Crystals of four elements: mean nearest-neighbour distance and density

The mean nearest-neighbour distance and density given here for 9 crystals of four elements were obtained by calculation, using AM05 as implemented in VASP. The mean atomic mass depends only on the formula and is listed for reference, not as a calculated result.

| crystal | structure | mean atomic mass (u) | mean nearest-neighbour distance (Å) | density (g/cm³) |
|---|---|---|---|---|
| Nb2WCN2 | Amm2 | 68.28 | 2.191 | 10.7 |
| Sn2PbTe2Se | P3m1 | 129.80 | 3.082 | 7.1 |
| TiNbCN | P4/mmm | 41.70 | 2.150 | 6.8 |
| YAlInN3 | P3m1 | 45.45 | 2.234 | 6.4 |
| Zn3GaInO6 | R3m | 43.33 | 1.977 | 6.1 |
| Be2SiSnN4 | I-4 | 27.61 | 1.809 | 4.8 |
| SrAl2InAs | P3m1 | 66.27 | 2.776 | 4.4 |
| Al2SiGeO7 | Cm | 24.24 | 1.704 | 3.8 |
| K2LiFeF6 | P-3m1 | 25.50 | 2.143 | 2.9 |

There is a tendency, with some exceptions, for the density to be higher in crystals where the mean atomic mass is higher. SrAl2InAs and TiNbCN go against this tendency. The mean atomic mass of SrAl2InAs (66.27 u) is higher than that of TiNbCN (41.70 u), yet its density (4.4 g/cm³) is lower than the density of TiNbCN (6.8 g/cm³). Compared with TiNbCN, the crystal SrAl2InAs has heavier atoms but still a lower density. The larger volume per atom explains this: 25.3 Å³ for SrAl2InAs and 10.2 Å³ for TiNbCN. Among the crystals, 4 contain nitrogen. Their mean density is 7.2 g/cm³, compared with 4.9 g/cm³ for the others.